# Calculated Fermi velocity, transverse speed of sound, mean nearest-neighbour distance and longitudinal speed of sound of crystals of two elements

What follows is a table of Fermi velocity, transverse speed of sound, mean nearest-neighbour distance and longitudinal speed of sound for 12 crystals of two elements, computed with SIESTA 5.4.2 at the WC level.

\begin{tabular}{lrrrrr}
\hline
crystal & structure & mean Fermi velocity (×10⁵ m/s) & transverse speed of sound (km/s) & mean nearest-neighbour distance (Å) & longitudinal speed of sound (km/s) \\
\hline
ZrC & rock salt & 5.7 & 5.06 & 2.341 & 8.3 \\
ScS & rock salt & 7.6 & 4.04 & 2.576 & 7.2 \\
HfN & rock salt & 11.1 & 3.43 & 2.254 & 6.0 \\
ZrAs & rock salt & 7.4 & 3.13 & 2.710 & 5.7 \\
TiIn & P4/mmm & 3.6 & 2.86 & 2.972 & 5.1 \\
TiZn3 & Cu3Au type & 3.7 & 2.81 & 2.715 & 5.3 \\
TaFe3 & Fm-3m & 3.3 & 2.73 & 2.530 & 5.5 \\
NaGe2 & CdI2 type & 5.0 & 2.03 & 2.709 & 3.7 \\
CdTe & rock salt & 5.7 & 1.84 & 2.990 & 3.7 \\
CaTl & CsCl type & 9.2 & 1.63 & 3.330 & 2.9 \\
HgTe & rock salt & 7.9 & 1.52 & 2.978 & 3.2 \\
Ga2Pt & antifluorite & 10.1 & 1.34 & 2.582 & 3.7 \\
\hline
\end{tabular}

Among the crystals listed, the highest longitudinal speed of sound belongs to ZrC (8.3 km/s) and the lowest longitudinal speed of sound to CaTl (2.9 km/s). The transverse speeds of sound and longitudinal speeds of sound in the table broadly rise together, so that a crystal with a higher transverse speed of sound usually also has a higher longitudinal speed of sound. One departure from this trend is TiIn: its transverse speed of sound of 2.86 km/s is higher than that of TaFe3 (2.73 km/s), yet its longitudinal speed of sound, 5.1 km/s, is lower than the 5.5 km/s of TaFe3.